**Calculated density and density of states near the Fermi level for crystals of space group P-6m2**

Below are 8 crystals of space group P-6m2 with their density and density of states near the Fermi level, each calculated with rev-vdW-DF2 using VASP.

| crystal | density (g/cm³) | DOS within 0.2 eV of the Fermi level (states/eV per atom) |
|---|---|---|
| TiSiC2 | 3.6 | 0.11 |
| Ga2BiBr | 5.7 | 0.26 |
| ReMoTe2S2 | 7.7 | 0.34 |
| SnTeS | 5.9 | 0.46 |
| NbWP2Cl2 | 6.4 | 0.55 |
| TaWP2I2 | 8.8 | 0.83 |
| GePb2C | 7.9 | 0.84 |
| RuWP2Br2 | 7.3 | 1.20 |

- The highest density of states near the Fermi level belongs to RuWP2Br2, the lowest to TiSiC2.
- As a rule, a higher density goes with a higher density of states near the Fermi level in this table.
- ReMoTe2S2 runs against this: its density is higher than that of NbWP2Cl2 (7.7 g/cm³ against 6.4 g/cm³), but its density of states near the Fermi level is lower (0.34 states/eV per atom against 0.55 states/eV per atom).
- Likewise, TaWP2I2 has a higher density than RuWP2Br2 (8.8 g/cm³ against 7.3 g/cm³), while its density of states near the Fermi level is lower: 0.83 states/eV per atom against 1.20 states/eV per atom.
- The 3 crystals that contain phosphorus have a mean density of states near the Fermi level of 0.86 states/eV per atom, the others one of 0.40 states/eV per atom.